Calculated defect formation energy, outward shift of the neighbours and maximum shift of a host atom are tabulated for 14 point defects in crystals that contain molybdenum. Calculations were done with SevenNet-l3i5+D3(BJ) in SevenNet.

<table>
<tr><th>crystal</th><th>crystal structure</th><th>defect</th><th>defect formation energy (eV)</th><th>mean outward shift of neighbours (Å)</th><th>max. shift of a host atom (Å)</th></tr>
<tr><td>MoSeS</td><td>P-6m2</td><td>S-on-Se antisite, cell of 24 atoms</td><td>-0.46</td><td>0.0</td><td>0.015</td></tr>
<tr><td>WMo3S8</td><td>Pmm2</td><td>W-on-Mo antisite (site 2 of 3), cell of 24 atoms</td><td>0.09</td><td>0.0</td><td>0.017</td></tr>
<tr><td>Mo4Se5S3</td><td>Cm</td><td>Se-on-S antisite (site 1 of 3), cell of 24 atoms</td><td>0.48</td><td>0.0</td><td>0.024</td></tr>
<tr><td>WMoSe4</td><td>P-6m2</td><td>Mo vacancy, cell of 23 atoms</td><td>3.66</td><td>-0.1</td><td>0.064</td></tr>
<tr><td>MoSe2</td><td>P6_3/mmc</td><td>Se vacancy, cell of 23 atoms</td><td>1.66</td><td>0.1</td><td>0.082</td></tr>
<tr><td>Mo4Se7S</td><td>P3m1</td><td>Mo vacancy (site 2 of 4), cell of 35 atoms</td><td>3.58</td><td>-0.1</td><td>0.085</td></tr>
<tr><td>Mo2Se3S</td><td>P3m1</td><td>Mo vacancy (next to 3 S and 3 Se), cell of 23 atoms</td><td>4.18</td><td>0.0</td><td>0.087</td></tr>
<tr><td>Mo2TeSeS2</td><td>P3m1</td><td>Mo vacancy (next to 3 S and 3 Se), cell of 23 atoms</td><td>4.20</td><td>0.0</td><td>0.100</td></tr>
<tr><td>W2Mo2Se7S</td><td>P3m1</td><td>Mo vacancy (next to 3 S and 3 Se), cell of 35 atoms</td><td>4.17</td><td>-0.1</td><td>0.105</td></tr>
<tr><td>WMoTeS3</td><td>P3m1</td><td>W vacancy, cell of 23 atoms</td><td>2.16</td><td>-0.1</td><td>0.124</td></tr>
<tr><td>WMoSe3S</td><td>P3m1</td><td>S-on-W antisite, cell of 24 atoms</td><td>4.46</td><td>0.1</td><td>0.172</td></tr>
<tr><td>W2MoSi6</td><td>C222</td><td>Si vacancy (next to 1 Mo, 5 Si and 4 W), cell of 35 atoms</td><td>1.22</td><td>-0.1</td><td>0.205</td></tr>
<tr><td>Mo2SeS3</td><td>P3m1</td><td>S-on-Mo antisite (next to 6 S), cell of 24 atoms</td><td>5.57</td><td>0.1</td><td>0.243</td></tr>
<tr><td>W2Mo2Se5S3</td><td>P3m1</td><td>Se-on-W antisite (next to 3 S and 3 Se), cell of 36 atoms</td><td>4.32</td><td>0.2</td><td>0.294</td></tr>
</table>

A tendency is seen: as the maximum shift of a host atom rises, the defect formation energy mostly rises with it. Against this trend, the defect formation energy of the Si vacancy in W2MoSi6 (1.22 eV) is lower than that of the Mo vacancy in Mo2Se3S (4.18 eV), even though the maximum shift of a host atom of the Si vacancy in W2MoSi6 (0.205 Å) is larger than that of the Mo vacancy in Mo2Se3S (0.087 Å). At 0.294 Å, the maximum shift of a host atom of the Se-on-W antisite in W2Mo2Se5S3 is the largest in the table. The smallest is that of the S-on-Se antisite in MoSeS, at 0.015 Å.

Only neutral defects are treated, and their energies refer to atoms exchanged with the pure elements.